## Calculated minimum direct gap and effective electron mass of crystals that contain lutetium

I calculated the minimum direct gap and effective electron mass of 14 crystals that contain lutetium with WC, running SIESTA 5.4.2, and set out the values in the table below.

\begin{tabular}{lrrr}
\hline
crystal & structure & minimum direct gap (eV) & electron mass (mₑ) \\
\hline
LuYO3 & I4/mcm & 1.93 & 1.1 \\
LuScO3 & I4/mcm & 0.77 & 1.4 \\
Rb2LiLuCl6 & R-3m & 5.07 & 1.1 \\
LuGaO3 & C2/m & 3.04 & 0.3 \\
LaLuO3 & I4/mcm & 2.26 & 0.9 \\
NaLuTi2O6 & Amm2 & 2.79 & 1.4 \\
LaLuAl2O6 & Imm2 & 4.31 & 0.9 \\
Cs2LiLuCl6 & R-3m & 5.13 & 1.3 \\
Lu2ScAlO6 & R3 & 4.50 & 0.6 \\
K2LiLuCl6 & R-3m & 4.98 & 0.8 \\
LaLu2ScO6 & P3m1 & 3.69 & 1.3 \\
LuScO3 & P3m1 & 3.94 & 1.0 \\
LaLuO3 & P3m1 & 4.30 & 1.2 \\
Lu2ScAlO6 & C2/m & 3.80 & 0.5 \\
\hline
\end{tabular}

The series K2LiLuCl6 0.8 mₑ, Rb2LiLuCl6 1.1 mₑ, Cs2LiLuCl6 1.3 mₑ differs in a single element, taken from successive rows of one group, and the effective electron mass grows steadily along it. For these crystals, minimum direct gap and effective electron mass seem to vary independently of one another. Averaged over the 3 crystals that contain aluminium, the effective electron mass is 0.7 mₑ. For the remaining crystals the mean is 1.1 mₑ.